## Computed values: energy above the bulk, minimum direct gap and ionisation energy of sheets that contain selenium

Here we look at 13 sheets that contain selenium. For each one, the table gives the energy above the bulk, minimum direct gap and ionisation energy as calculated with rev-vdW-DF2 using VASP.

```
crystal              form  energy above the bulk (J/m²)  minimum direct gap (eV)  ionisation energy (eV)
Sn3Se4S2         2 layers                         0.292                    0.691                     6.2
GeSn2Se6         2 layers                         0.302                    0.194                     6.0
ZrSn2Se6         2 layers                         0.310                    0.591                     6.0
GeSnSe4      single layer                         0.317                    0.337                     5.9
Hf4Se3S5     single layer                         0.317                    0.840                     6.0
ZrSe3        single layer                         0.327                    0.567                     5.4
ZrSeS            2 layers                         0.334                    1.177                     6.0
HfSe2        single layer                         0.334                    1.424                     5.7
BiSb3Te2Se4      2 layers                         0.342                    0.517                     5.5
ZrHfSe4          2 layers                         0.353                    0.374                     5.7
PbSe             3 layers                         0.440                    0.971                     4.6
Sb2Se3       single layer                         0.467                    0.856                     5.4
Ge4Se3S      single layer                         0.484                    1.254                     4.7
```

Next, compare energy above the bulk and ionisation energy. In this table, a higher energy above the bulk usually goes along with a lower ionisation energy. Not every pair follows it. Compare ZrHfSe4 and ZrSe3: the energy above the bulk of ZrHfSe4 is 0.353 J/m², that of ZrSe3 is 0.327 J/m², but for the ionisation energy we find 5.7 eV for ZrHfSe4 and 5.4 eV for ZrSe3, so the ionisation energy of ZrHfSe4 is higher.